This table contains calculated density and mean nearest-neighbour distance for 14 crystals of space group Imm2 that contain oxygen. Method: CHGNet 0.3.0. Code: the chgnet package. Mean atomic mass: computed from the formula, independent of the calculations.

\begin{tabular}{lrrr}
\hline
crystal & density (g/cm³) & mean nearest-neighbour distance (Å) & mean atomic mass (u) \\
\hline
BaSrCdO3 & 5.86 & 2.33 & 64 \\
BaSrMgO3 & 4.87 & 2.26 & 50 \\
BaSrZnO3 & 5.56 & 2.25 & 56 \\
BaSrPdO3 & 6.18 & 2.25 & 63 \\
BaSrCuO3 & 5.72 & 2.18 & 56 \\
SrSc2HfO6 & 5.78 & 2.08 & 45 \\
BaCaTi2O6 & 4.72 & 2.01 & 37 \\
AlCoAgO3 & 5.70 & 1.99 & 40 \\
K4ZrCO6 & 2.65 & 1.98 & 30 \\
SrZrAl2O6 & 5.12 & 1.97 & 33 \\
MgAl2Ga2CdO8 & 5.00 & 1.97 & 33 \\
K4HfCO6 & 3.35 & 1.97 & 37 \\
TiVO4 & 3.87 & 1.93 & 27 \\
TiZn2Ni2SiO8 & 5.15 & 1.85 & 32 \\
\hline
\end{tabular}

Crystals with a larger mean nearest-neighbour distance tend to have a higher mean atomic mass. Counter to this, K4ZrCO6 combines a larger mean nearest-neighbour distance than SrZrAl2O6 (1.98 Å against 1.97 Å) with a lower mean atomic mass (30 u against 33 u). BaSrCdO3 has the largest mean nearest-neighbour distance in the table, 2.33 Å. The smallest is that of TiZn2Ni2SiO8, 1.85 Å.